The density, mean nearest-neighbour distance, formation energy and lattice parameter b of crystals of space group P2/m that contain sulfur from calculation

Below are the density, mean nearest-neighbour distance, formation energy and lattice parameter b of 7 crystals of space group P2/m that contain sulfur, all calculated with PBE using SIESTA 5.4.2. With PBE, volumes usually come out slightly larger than measured ones, which makes the densities slightly too low. These results say nothing about whether every crystal here can be made. Some are known only from calculations.

```
crystal    density (g/cm³)  mean nearest-neighbour distance (Å)  formation energy (eV/atom)   b (Å)
NaCrWS4                4.6                               2.4661                     -0.8049  3.3974
NaNbCrS4               3.4                               2.4872                     -1.0740  3.4630
Li2HfNiS4              4.6                               2.4258                     -1.1603  3.4953
Li2ZrNiS4              3.5                               2.4244                     -1.1595  3.5010
NaCrTeS4               3.2                               2.5372                     -0.5713  3.7103
La4SeSO4               5.9                               2.5590                     -3.1973  4.0990
Pb8TeSe6S              7.7                               3.1148                     -0.5961  4.4366
```

At the top of the lattice parameter b range is Pb8TeSe6S with 4.4366 Å, and at the bottom is NaCrWS4 with 3.3974 Å. The mean nearest-neighbour distance and the lattice parameter b tend to move together in this set: crystals with a larger mean nearest-neighbour distance usually have a larger lattice parameter b. The tendency does not hold for NaCrWS4 and Li2ZrNiS4. With 2.4661 Å against 2.4244 Å, NaCrWS4 has the larger mean nearest-neighbour distance, but its lattice parameter b, 3.3974 Å, is smaller than that of Li2ZrNiS4, 3.5010 Å. I split the table into the 3 crystals that contain chromium and the others. The mean lattice parameter b is 3.5236 Å in the first group and 3.8830 Å in the second.